We calculated the mean nearest-neighbour distance, c-axis lattice thermal conductivity at 300 K and longitudinal speed of sound of 6 crystals of space group R-3c at the PBEsol level with Quantum ESPRESSO. The values are listed in the table below. The mean atomic mass is fixed by the chemical formula and is therefore not a result of the calculations.

\begin{tabular}{lrrrr}
\hline
crystal & mean atomic mass (u) & mean nearest-neighbour distance (Å) & c-axis lattice thermal conductivity at 300 K (W/(m K)) & longitudinal speed of sound (km/s) \\
\hline
MgSiO3 & 20 & 1.69 & 3.9 & 7.6 \\
CaGeO3 & 32 & 1.83 & 2.2 & 5.6 \\
MgCO3 & 17 & 1.45 & 15.3 & 8.2 \\
CaSiO3 & 23 & 1.73 & 4.8 & 6.6 \\
ZnCO3 & 25 & 1.45 & 5.0 & 6.8 \\
CaCO3 & 20 & 1.50 & 3.0 & 6.7 \\
\hline
\end{tabular}

The values of longitudinal speed of sound span the interval between 5.6 km/s, for CaGeO3, and 8.2 km/s, for MgCO3. There is a general tendency for the longitudinal speed of sound to decrease as the mean atomic mass increases. A comparison of ZnCO3 and CaSiO3 runs against this tendency. ZnCO3 has the higher mean atomic mass of the two (25 u against 23 u), while its longitudinal speed of sound (6.8 km/s) is higher than that of CaSiO3 (6.6 km/s). The values CaCO3 6.7 km/s, CaSiO3 6.6 km/s, CaGeO3 5.6 km/s show a monotonic decrease in the longitudinal speed of sound as the varying element descends its group. The 3 crystals that contain calcium have a mean longitudinal speed of sound of 6.3 km/s, compared with 7.5 km/s for the remainder.